I computed gap between filled and empty levels and maximum atomic spin moment for 12 point defects in crystals that contain manganese with HSE06, using VASP. The results are in the table. Structural relaxation was done separately, with PBE.

| crystal | crystal structure | defect | gap between filled and empty levels (eV) | max. spin moment of an atom (μB) |
|---|---|---|---|---|
| NaMnO2 | P2/c | O interstitial, cell of 33 atoms | 3.6 | 3.716 |
| Mn3Cd2O8 | P6_3mc | F-doped, cell of 26 atoms | 2.1 | 3.774 |
| MgMnF4 | Cmmm | F vacancy (next to 1 Mg and 2 Mn), cell of 23 atoms | 1.6 | 4.660 |
| LiNbMnO4 | P4_322 | N-doped, cell of 28 atoms | 1.3 | 4.538 |
| CsMnI3 | P6_3/mmc | Mn vacancy, cell of 29 atoms | 0.7 | 4.507 |
| MnNiO3 | R-3 | 25% Mg | 0.4 | 3.183 |
| MgMnTe2 | P-4m2 | In-doped, cell of 32 atoms | 0.3 | 4.422 |
| Mn2BiSbO6 | R3 | Pt-doped, cell of 30 atoms | 0.3 | 4.380 |
| Rb2MnS2 | Ibam | 25% Ba | 0.3 | 4.114 |
| KMnF3 | cubic perovskite | 25% Cu | 0.0 | 4.555 |
| MnCr2S4 | spinel | Mn vacancy, cell of 27 atoms | 0.0 | 4.365 |
| Sr2MnO4 | I4/mmm | Cu interstitial, cell of 29 atoms | 0.0 | 3.488 |

The maximum atomic spin moment is largest for the F vacancy in MgMnF4, with 4.660 μB, and smallest for MnNiO3 with 25% Mg, with 3.183 μB. I find no clear relation between the gap between filled and empty levels and the maximum atomic spin moment in this table. Averaged over the 6 crystals that contain oxygen, the maximum atomic spin moment is 3.846 μB. For the others it is 4.437 μB.